I calculated the density, formation energy and mean nearest-neighbour distance of 8 crystals of space group R-3m that contain silicon with PBEsol, using Quantum ESPRESSO 7.5, and collected the results in the following table. The mean atomic mass in the table was not a result of the calculations but followed directly from the formula of each crystal.

```
crystal	density (g/cm³)	mean atomic mass (u)	formation energy (eV/atom)	mean nearest-neighbour distance (Å)
Hf4WSi5	9.625	103.8	-0.3960	2.601
TiIrSi4	6.282	58.7	-0.4436	2.478
TiPtSi4	6.248	59.2	-0.4245	2.483
CoPdSi4	5.486	46.3	-0.4246	2.321
Co3RuSi8	5.337	41.9	-0.5033	2.292
ZrSi3Ge2N8	5.265	30.9	-0.7524	1.902
Co2Ni3Si10	5.006	38.3	-0.5119	2.282
TiPdSi4	4.702	44.4	-0.3651	2.464
```

- Crystals with a higher formation energy tended to have a larger mean nearest-neighbour distance as well.
- This did not hold for TiPdSi4 and TiPtSi4. The formation energy of TiPdSi4 was higher, -0.3651 eV/atom against -0.4245 eV/atom, yet its mean nearest-neighbour distance was smaller, 2.464 Å against 2.483 Å.
- The highest formation energy in the table was found for TiPdSi4, at -0.3651 eV/atom, while the lowest formation energy was that of ZrSi3Ge2N8, at -0.7524 eV/atom.